### Single layers that contain selenium and their work function, density of states near the Fermi level and energy above the bulk

We used GPAW with r2SCAN+D3(BJ) to calculate the work function, density of states near the Fermi level and energy above the bulk of 10 single layers that contain selenium. The table shows the values.

| crystal | work function (eV) | DOS within 0.2 eV of the Fermi level (states/eV per atom) | energy above the bulk (J/m²) |
|---|---|---|---|
| HfSnSe4 | 6.14 | 0.15 | 0.301 |
| TiSnSe3S | 5.99 | 0.17 | 0.322 |
| HfWSe4 | 5.77 | 0.48 | 0.417 |
| NbSe2 | 5.70 | 0.92 | 0.465 |
| NbMoSe4 | 5.66 | 0.54 | 0.483 |
| TaMoSe4 | 5.60 | 0.51 | 0.478 |
| TiSeS | 5.54 | 0.23 | 0.415 |
| NbWSe4 | 5.49 | 0.48 | 0.473 |
| Ta2PdSe6 | 5.16 | 0.13 | 0.422 |
| VSe2 | 5.14 | 0.82 | 0.462 |

In general, a higher energy above the bulk goes with a higher density of states near the Fermi level, with some exceptions. NbMoSe4 and NbSe2 go against this tendency. The energy above the bulk of NbMoSe4 is higher (0.483 J/m² against 0.465 J/m²), yet its density of states near the Fermi level is lower (0.54 states/eV per atom against 0.92 states/eV per atom). The energy above the bulk of HfWSe4 (0.417 J/m²) is close to that of Ta2PdSe6 (0.422 J/m²). The density of states near the Fermi level, however, is 0.48 states/eV per atom for HfWSe4 and 0.13 states/eV per atom for Ta2PdSe6.